**Oxygen interstitials and their calculated maximum shift of a host atom and gap between filled and empty levels**

The table below lists the maximum shift of a host atom and gap between filled and empty levels of 7 oxygen interstitials, all calculated with PBE in VASP 6.6.1.

\begin{tabular}{lrrrr}
\hline
crystal & crystal structure & defect & max. shift of a host atom (Å) & gap between filled and empty levels (eV) \\
\hline
KInS2 & R-3m & O interstitial, cell of 29 atoms & 0.25 & 1.62 \\
CeO2 & fluorite & O interstitial, cell of 25 atoms & 0.18 & 1.65 \\
ZnSe & zinc blende & O interstitial, cell of 33 atoms & 0.74 & 1.11 \\
YScAlN3 & C2/m & O interstitial, cell of 37 atoms & 0.36 & 0.65 \\
SiO2 & P4\_2/mnm & O interstitial, cell of 25 atoms & 0.58 & 5.01 \\
Si & Ia-3 & O interstitial, cell of 33 atoms & 0.41 & 0.00 \\
In4Sb3As & P-43m & O interstitial, cell of 33 atoms & 0.52 & 0.00 \\
\hline
\end{tabular}

Across the table, the maximum shift of a host atom ranges from 0.18 Å for the O interstitial in CeO2 to 0.74 Å for the O interstitial in ZnSe. Across this set, knowing the gap between filled and empty levels of a crystal says little about its maximum shift of a host atom.